For 12 crystals that contain aluminium, the table gives the shear modulus and elastic constant C44 as calculated with PET-OMat-S+D3(BJ) in UPET.

\begin{tabular}{lrrr}
\hline
crystal & structure & shear modulus (GPa) & C44 (GPa) \\
\hline
AlGa4InN6 & R3 & 100.03 & 88 \\
Al4GaAs5 & R3m & 40.03 & 35 \\
GaAlN2 & P3m1 & 117.53 & 100 \\
Sc2AlGaN4 & P4/mmm & 155.11 & 158 \\
Cs2NaAlCl6 & Fm-3m & 14.29 & 14 \\
AlGa4As5 & I-4 & 39.72 & 51 \\
Sc2AlInN4 & R-3m & 120.38 & 104 \\
Al4AsP3 & R3m & 44.67 & 39 \\
Al6GaP7 & I-4m2 & 47.83 & 62 \\
ScAlCl6 & R3 & 9.46 & 4 \\
Al2GaSbP2 & I-4m2 & 36.54 & 46 \\
AlInP2 & P-4m2 & 36.64 & 49 \\
\hline
\end{tabular}

In most cases, a higher shear modulus goes together with a higher elastic constant C44. One departure is seen for Al4GaAs5, whose shear modulus of 40.03 GPa is higher than the 36.54 GPa of Al2GaSbP2, while its elastic constant C44 of 35 GPa is lower than the 46 GPa of Al2GaSbP2.

A mean shear modulus of 123.26 GPa holds for the 4 crystals that contain nitrogen, against 33.65 GPa for the remaining ones. At the top of the range for shear modulus stands Sc2AlGaN4 with 155.11 GPa. At the bottom stands ScAlCl6 with 9.46 GPa.